Sheets that contain hafnium: calculated work function and density of states near the Fermi level

The following table gives calculated work function and density of states near the Fermi level for 10 sheets that contain hafnium. The calculations used LDA and were carried out in VASP. Structural relaxation was done separately, with PBE+D3(BJ), ahead of the calculations reported here.

```
crystal                           form  work function (eV)  DOS within 0.2 eV of the Fermi level (states/eV per atom)
HfTeS        parallel, S over a hollow                5.50                                                      0.370
ZrHf2Te3Se3                   2 layers                5.20                                                      0.204
HfTeSe                    single layer                5.12                                                      0.248
Hf4Te6SeS                 single layer                5.02                                                      0.216
HfTiTe2Se2                    2 layers                5.25                                                      0.297
ZrHfTiSe6                 single layer                5.51                                                      0.144
Hf3TiSe8                  single layer                5.51                                                      0.118
HfSnSe4                       2 layers                6.07                                                      0.247
HfSn3Se8                      2 layers                6.00                                                      0.098
HfVS4                     single layer                5.97                                                      0.593
```

Knowing the density of states near the Fermi level of a crystal in this set does not tell you much about its work function. Of the crystals listed, HfVS4 has the highest density of states near the Fermi level (0.593 states/eV per atom) and HfSn3Se8 has the lowest density of states near the Fermi level (0.098 states/eV per atom).